### Table of maximum atomic spin moment, lattice parameter a and density for crystals with the spinel structure

For 13 crystals with the spinel structure, the table gives the maximum atomic spin moment, lattice parameter a and density as calculated in VASP 6.6.1 at the PBEsol level.

```
crystal   max. spin moment of an atom (μB)   a (Å)  density (g/cm³)
CaMn2Se4                               3.8  11.056             4.58
Lu2MnS4                                4.2  10.747             5.70
V2CdSe4                                1.9  10.738             5.69
ZnCr2Se4                               2.9  10.419             5.70
Cr2CuSe4                               2.8  10.223             6.01
MnCr2S4                                4.1   9.965             3.85
Cr2FeS4                                2.8   9.701             4.19
HfFe2O4                                3.6   8.626             7.33
TiCu2O4                                0.6   8.346             5.46
MgCr2O4                                2.8   8.330             4.42
LiCr2O4                                2.4   8.168             4.26
AlNi2O4                                1.2   8.067             5.27
LiCo2O4                                0.4   7.931             5.03
```

There is a tendency for the maximum atomic spin moment to be larger when the lattice parameter a is larger. V2CdSe4 and HfFe2O4 run counter to this tendency. The lattice parameter a of V2CdSe4 (10.738 Å) exceeds that of HfFe2O4 (8.626 Å), whereas the maximum atomic spin moment of V2CdSe4 (1.9 μB) is smaller than that of HfFe2O4 (3.6 μB). Of all entries, Lu2MnS4 has the largest maximum atomic spin moment (4.2 μB) and LiCo2O4 the smallest maximum atomic spin moment (0.4 μB).